Calculated band gap, density, elastic constant C11 and elastic constant C12 of crystals that contain oxygen

Values of band gap, density, elastic constant C11 and elastic constant C12 are given for 6 crystals that contain oxygen. They were obtained from PBEsol calculations run in VASP 6.6.1.

```
crystal	structure	band gap (eV)	density (g/cm³)	C11 (GPa)	C12 (GPa)
ScAl2GaO6	P-3m1	3.37	4.4	339	173.78
KLuSn2O6	P4/mmm	1.41	7.1	304	81.90
Cu3IO	Pm-3m	0.00	7.7	103	104.83
LaO	rock salt	0.00	7.8	280	71.48
Sr3SnO	Pm-3m	0.00	5.0	98	24.36
NbGaO4	I-4m2	1.80	5.2	328	135.12
```

Crystals with a larger band gap tend to have a higher elastic constant C11.